In this exercise we examine 8 crystals that contain potassium. The table reports their maximum zone-centre phonon frequency without LO shift and mean nearest-neighbour distance, each calculated with PBE as implemented in VASP.

```
crystal    structure  max. phonon at Γ, no LO shift (cm⁻¹)  mean nearest-neighbour distance (Å)
K3Bi        P6_3/mmc                                118.14                                3.633
KLuTeS           R3m                                220.83                                2.951
KMgBi         P4/nmm                                241.44                                3.246
K2SnAs2S6        P-3                                382.87                                2.490
KNbO3            R3m                                585.97                                2.071
KLaSn2O6        Pmm2                                698.95                                2.206
KLaTi2O6        Pmm2                                707.66                                2.066
KNaTa2O6      P4/mmm                                847.14                                2.161
```

The largest mean nearest-neighbour distance in the table belongs to K3Bi (3.633 Å), the smallest to KLaTi2O6 (2.066 Å). In most cases, the crystals whose maximum zone-centre phonon frequency without LO shift is higher are those whose mean nearest-neighbour distance is smaller. The tendency does not hold in every case. Compare KMgBi and KLuTeS: the former has the higher maximum zone-centre phonon frequency without LO shift (241.44 cm⁻¹ against 220.83 cm⁻¹), but its mean nearest-neighbour distance is larger (3.246 Å against 2.951 Å).

These calculations say nothing about whether all of the crystals can be made. Some are purely hypothetical and exist only on paper.